Table of mean nearest-neighbour distance, maximum atomic spin moment and work function for films with (10-10) faces

The table lists mean nearest-neighbour distance, maximum atomic spin moment and work function for 12 films with (10-10) faces. All values were calculated at the PBEsol level with the unnamed plane-wave code.

```json
[
  {"crystal": "EuIn2Bi2(10-10)", "crystal structure": "P-3m1", "film": "9.2 Å", "mean nearest-neighbour distance (Å)": 3.0515, "max. spin moment of an atom (μB)": 6.8, "work function (eV)": 4.1},
  {"crystal": "Hf2Mn5Pd3Ge5(10-10)", "crystal structure": "–", "film": "10 Å, Hf at the surface", "mean nearest-neighbour distance (Å)": 2.5762, "max. spin moment of an atom (μB)": 3.2, "work function (eV)": 3.8},
  {"crystal": "FeSn(10-10)", "crystal structure": "P6/mmm", "film": "12.0 Å", "mean nearest-neighbour distance (Å)": 2.5728, "max. spin moment of an atom (μB)": 2.1, "work function (eV)": 4.4},
  {"crystal": "ZrMn2(10-10)", "crystal structure": "P6_3/mmc", "film": "12.6 Å", "mean nearest-neighbour distance (Å)": 2.5424, "max. spin moment of an atom (μB)": 3.0, "work function (eV)": 3.6},
  {"crystal": "NiPd(10-10)", "crystal structure": "R-3m", "film": "3.8 Å", "mean nearest-neighbour distance (Å)": 2.4511, "max. spin moment of an atom (μB)": 0.9, "work function (eV)": 5.0},
  {"crystal": "Co2Rh(10-10)", "crystal structure": "P-3m1", "film": "8.9 Å", "mean nearest-neighbour distance (Å)": 2.4412, "max. spin moment of an atom (μB)": 1.9, "work function (eV)": 4.9},
  {"crystal": "FeNi(10-10)", "crystal structure": "R-3m", "film": "5.0 Å", "mean nearest-neighbour distance (Å)": 2.4139, "max. spin moment of an atom (μB)": 2.8, "work function (eV)": 4.7},
  {"crystal": "NiCu(10-10)", "crystal structure": "R-3m", "film": "5.7 Å", "mean nearest-neighbour distance (Å)": 2.4089, "max. spin moment of an atom (μB)": 0.6, "work function (eV)": 4.9},
  {"crystal": "Ni2Cu7(10-10)", "crystal structure": "P-31m", "film": "3.7 Å", "mean nearest-neighbour distance (Å)": 2.3837, "max. spin moment of an atom (μB)": 0.5, "work function (eV)": 4.5},
  {"crystal": "CrFe2(10-10)", "crystal structure": "–", "film": "10 Å, Fe at the surface", "mean nearest-neighbour distance (Å)": 2.3598, "max. spin moment of an atom (μB)": 2.3, "work function (eV)": 4.5},
  {"crystal": "Cr2GaC(10-10)", "crystal structure": "P6_3/mmc", "film": "4.9 Å", "mean nearest-neighbour distance (Å)": 2.1031, "max. spin moment of an atom (μB)": 0.7, "work function (eV)": 4.5},
  {"crystal": "KNaRhF6(10-10)", "crystal structure": "–", "film": "10 Å, Na at the surface", "mean nearest-neighbour distance (Å)": 2.0467, "max. spin moment of an atom (μB)": 0.5, "work function (eV)": 6.2}
]
```

In most cases, the larger the mean nearest-neighbour distance, the larger the maximum atomic spin moment. One exception: mean nearest-neighbour distance is 2.4511 Å for NiPd(10-10) and 2.3598 Å for CrFe2(10-10), while maximum atomic spin moment is 0.9 μB for NiPd(10-10) and 2.3 μB for CrFe2(10-10), so the maximum atomic spin moment of NiPd(10-10) is smaller despite its larger mean nearest-neighbour distance. A further exception is FeSn(10-10), which has the larger mean nearest-neighbour distance (2.5728 Å against 2.4139 Å for FeNi(10-10)), yet its maximum atomic spin moment is smaller than that of FeNi(10-10) (2.1 μB against 2.8 μB). Among the crystals listed, mean nearest-neighbour distance is largest for EuIn2Bi2(10-10) and smallest for KNaRhF6(10-10), with 3.0515 Å and 2.0467 Å respectively.